### Films that contain hafnium and their calculated electron affinity, ionisation energy and minimum direct gap

For 7 films that contain hafnium we calculated the electron affinity, ionisation energy and minimum direct gap with LDA, using VASP 6.6.1, and the results are collected in the table below. We took structures that had already been relaxed with PBE.

| crystal | crystal structure | film | electron affinity (eV) | ionisation energy (eV) | minimum direct gap (eV) |
|---|---|---|---|---|---|
| HfSiC2(11-20) | R3m | 6.6 Å | 3.36 | 4.080 | 0.769 |
| HfSiO4(110) | F-43m | 8.8 Å | 5.51 | 6.213 | 0.699 |
| ZrHfO4(001) | P2_1/c | 10.8 Å | 3.45 | 6.857 | 3.406 |
| HfTiO4(001) | P2_1/c | 10.4 Å | 4.36 | 6.902 | 2.540 |
| Zr3HfO8(001) | Immm | 10.4 Å | 4.71 | 7.253 | 2.638 |
| ZrHf3O8(010) | Cmmm | 10.4 Å | 4.71 | 7.318 | 2.671 |
| HfO2(100) | Pca2_1 | 10.5 Å | 3.49 | 7.403 | 3.938 |

The minimum direct gap tends to follow the ionisation energy, being larger for most crystals whose ionisation energy is higher. Zr3HfO8(001) and ZrHfO4(001) go against this tendency: with an ionisation energy of 7.253 eV, Zr3HfO8(001) exceeds ZrHfO4(001) (6.857 eV) in this respect, yet its minimum direct gap, 2.638 eV, is smaller than that of ZrHfO4(001), 3.406 eV. The 3 crystals that contain zirconium have a mean ionisation energy of 7.143 eV, compared with 6.149 eV for the others. HfO2(100) stands out with the highest ionisation energy, 7.403 eV, whereas the lowest value, 4.080 eV, is found for HfSiC2(11-20).